Calculated electron affinity, band gap and ionisation energy of films that contain carbon

Here we give the electron affinity, band gap and ionisation energy of 20 films that contain carbon. The values come from r2SCAN calculations in VASP 6.6.1.

```
crystal,crystal structure,film,electron affinity (eV),band gap (eV),ionisation energy (eV)
NaCNO(11-20),R3m,5.2 Å,1.18,5.1,6.232
KCSN(010),Pbcm,9.9 Å,1.46,4.7,6.202
CsCSN(100),Pnma,4.0 Å,1.12,5.0,6.073
RbSrCO3F(11-20),P-6m2,10.5 Å,1.23,4.3,5.538
SiC(10-10),P6_3mc,"5.3 Å, H-capped",1.71,3.6,5.297
CaC2(110),I4/mmm,16.2 Å,3.41,1.8,5.173
Si2Ge2SnC(11-20),P3m1,3.8 Å,4.31,0.8,5.088
Si3C(11-20),P3m1,6.7 Å,4.49,0.4,4.851
SrC2(110),I4/mmm,11.6 Å,2.79,2.1,4.841
GePb2C(11-20),R3m,4.0 Å,3.97,0.6,4.577
TaSiC2(11-20),R3m,6.4 Å,4.02,0.3,4.337
TiSiC2(11-20),P3m1,9.7 Å,3.16,1.1,4.311
Si5C(100),I-4m2,"7.1 Å, H-capped",3.83,0.4,4.213
Na2PdC2(11-20),P-3m1,6.7 Å,3.27,0.7,3.973
HfSiC2(11-20),R3m,9.8 Å,2.78,1.0,3.798
ZrSiC2(11-20),R3m,8.2 Å,2.78,0.9,3.699
Rb2PdC2(11-20),P-3m1,8.0 Å,1.59,1.0,2.632
K2PtC2(11-20),P-3m1,10.4 Å,1.47,0.8,2.232
LaBC(100),I4mm,8.0 Å,1.34,0.6,1.907
Cs2PtC2(11-20),P-3m1,11.5 Å,0.75,1.1,1.814
```

The electron affinity ranges from 0.75 eV for Cs2PtC2(11-20) to 4.49 eV for Si3C(11-20). As a rule, the electron affinity is smaller where the band gap is larger. The rule does not always hold. Compare CaC2(110) and LaBC(100): band gap 1.8 eV and 0.6 eV, electron affinity 3.41 eV and 1.34 eV. Here the crystal with the larger band gap has the larger electron affinity, against the trend. KCSN(010) and Cs2PtC2(11-20) also break the trend. The band gap of KCSN(010) is larger, at 4.7 eV against 1.1 eV. But the electron affinity of KCSN(010) is larger, at 1.46 eV against 0.75 eV. Split the table in two. The 3 crystals that contain nitrogen have a mean electron affinity of 1.25 eV. The remaining ones average 2.76 eV.